Computed values of volume per atom and band gap for crystals of space group I4_1/a

The table lists the volume per atom and band gap of 14 crystals of space group I4_1/a, all calculated with PBE in VASP 6.6.1.

```
crystal  volume per atom (Å³)  band gap (eV)
ZrV2H4                    8.4            0.0
NbAlO4                    9.9            2.9
HfSiO4                    9.9            4.8
ScTaO4                   11.2            3.8
NbO2                     11.9            0.2
BiVO4                    13.1            2.2
ZnCdF4                   13.2            3.3
CaMoO4                   13.5            3.4
BiSbO4                   14.1            2.2
LaNbO4                   14.4            4.1
SrAu2O4                  14.6            1.5
AgReO4                   15.0            2.3
KCoO4                    17.0            0.5
KTcO4                    18.1            3.4
```

No clear relation between the volume per atom and the band gap was seen in this table. The volume per atom of LaNbO4, 14.4 Å³, was close to that of SrAu2O4, 14.6 Å³. Their band gaps differed clearly, however: 4.1 eV against 1.5 eV. The calculated volume per atom was largest for KTcO4 (18.1 Å³) and smallest for ZrV2H4 (8.4 Å³).

Calculations with PBE usually give band gaps smaller than those measured.